### The substitution energy and distance to the site's neighbours of point defects in crystals that contain silicon

Calculated values of the substitution energy and distance to the site's neighbours are given below for 11 point defects in crystals that contain silicon. They were obtained with PBEsol, using GPAW.

| crystal | crystal structure | defect | substitution energy (eV) | mean distance to neighbours (Å) |
|---|---|---|---|---|
| Ge2SiN4 | Imma | Bi-doped, cell of 28 atoms | 5.6 | 2.20 |
| LaCeFe2Si2 | P4mm | Sr-doped, cell of 24 atoms | 1.1 | 3.19 |
| Si3Ge | Cmcm | B-doped, cell of 32 atoms | 0.8 | 2.08 |
| SrSi2 | P4_132 | Pb-doped, cell of 24 atoms | 0.8 | 2.68 |
| Si5Ge3 | P3m1 | Al-doped, cell of 32 atoms | 0.6 | 2.43 |
| Si5Ge | C2/m | As-doped, cell of 36 atoms | 0.3 | 2.44 |
| Si3Ge2 | Cm | P-doped, cell of 30 atoms | 0.3 | 2.37 |
| SiGe3 | P-6m2 | P-doped, cell of 32 atoms | 0.2 | 2.39 |
| SiGe2 | P3m1 | Ga-doped, +4.5% biaxial strain in the (0001) plane, cell of 24 atoms | 0.2 | 2.49 |
| Si10GeSn5 | P2 | Ga-doped, cell of 32 atoms | 0.0 | 2.44 |
| Co4Si3Ge | R3 | Ga-doped, cell of 32 atoms | −0.1 | 2.57 |

Among the crystals listed, Bi-doped Ge2SiN4 has the highest substitution energy, at 5.6 eV, whereas the lowest substitution energy, −0.1 eV, belongs to Ga-doped Co4Si3Ge. Within this set of crystals, the distance to the site's neighbours shows no evident dependence on the substitution energy. Energies are given for neutral defects. The pure elements serve as the reservoirs with which atoms are exchanged.